Below you will find 9 crystals that contain cadmium. Their volume per atom, band gap and density were computed with PBE+D3(BJ) in VASP 6.6.1. The mean atomic mass in the table is not a calculated result. It follows directly from the formula. Measured band gaps are usually larger than those calculated with PBE+D3(BJ).

| crystal | structure | mean atomic mass (u) | volume per atom (Å³) | band gap (eV) | density (g/cm³) |
|---|---|---|---|---|---|
| Li2CdPb | F-43m | 83 | 20.07 | 0.00 | 6.899 |
| CdSe | WC type | 96 | 23.39 | 0.00 | 6.792 |
| Zn5CdO6 | Amm2 | 45 | 14.36 | 0.00 | 5.159 |
| Al2CdSnO6 | P-3m1 | 38 | 11.73 | 0.00 | 5.396 |
| ZnCdAsBr | R3m | 83 | 28.63 | 0.00 | 4.823 |
| CdO | P4/nmm | 64 | 13.91 | 0.00 | 7.664 |
| CdS | rock salt | 72 | 19.99 | 0.25 | 6.001 |
| CdI2 | CdI2 type | 122 | 35.41 | 2.27 | 5.725 |
| Cd2BrCl3 | P3m1 | 69 | 25.89 | 2.86 | 4.394 |

On the whole, a higher mean atomic mass goes with a larger volume per atom in this table. Expect some exceptions. The tendency does not hold for Li2CdPb and Cd2BrCl3. The mean atomic mass of Li2CdPb is 83 u and that of Cd2BrCl3 is 69 u, but the volume per atom of Li2CdPb (20.07 Å³) is smaller than that of Cd2BrCl3 (25.89 Å³).